## Formation energy, density and mean nearest-neighbour distance for a set of crystals of space group R3m

The table below lists formation energy, density and mean nearest-neighbour distance for 13 crystals of space group R3m. All values were calculated with SevenNet-l3i5 in SevenNet.

<table>
<tr><th>crystal</th><th>formation energy (eV/atom)</th><th>density (g/cm³)</th><th>mean nearest-neighbour distance (Å)</th></tr>
<tr><td>Ge4Sn5Pb</td><td>0.07</td><td>5.755</td><td>2.6895</td></tr>
<tr><td>Si3Ge5Sn2</td><td>0.05</td><td>4.595</td><td>2.4824</td></tr>
<tr><td>Ge3Sn</td><td>0.02</td><td>5.307</td><td>2.5417</td></tr>
<tr><td>In5BiSb4</td><td>-0.08</td><td>5.638</td><td>2.8865</td></tr>
<tr><td>InAlSb2</td><td>-0.13</td><td>4.825</td><td>2.7388</td></tr>
<tr><td>GaInSbAs</td><td>-0.15</td><td>5.258</td><td>2.6625</td></tr>
<tr><td>In5As3P2</td><td>-0.23</td><td>5.040</td><td>2.6185</td></tr>
<tr><td>Ga5As3P2</td><td>-0.37</td><td>4.700</td><td>2.4184</td></tr>
<tr><td>ZrVWC2</td><td>-0.40</td><td>9.310</td><td>2.1390</td></tr>
<tr><td>Al5As3P2</td><td>-0.56</td><td>3.142</td><td>2.4147</td></tr>
<tr><td>MgCd3Se3S</td><td>-0.78</td><td>4.632</td><td>2.6159</td></tr>
<tr><td>ScZnGaO4</td><td>-2.33</td><td>4.962</td><td>1.9874</td></tr>
<tr><td>ZrHfPb2O6</td><td>-2.50</td><td>8.656</td><td>2.1301</td></tr>
</table>

In this set, the density spans 3.142 g/cm³ (Al5As3P2) to 9.310 g/cm³ (ZrVWC2). In this table, the formation energy and the density show no clear relation.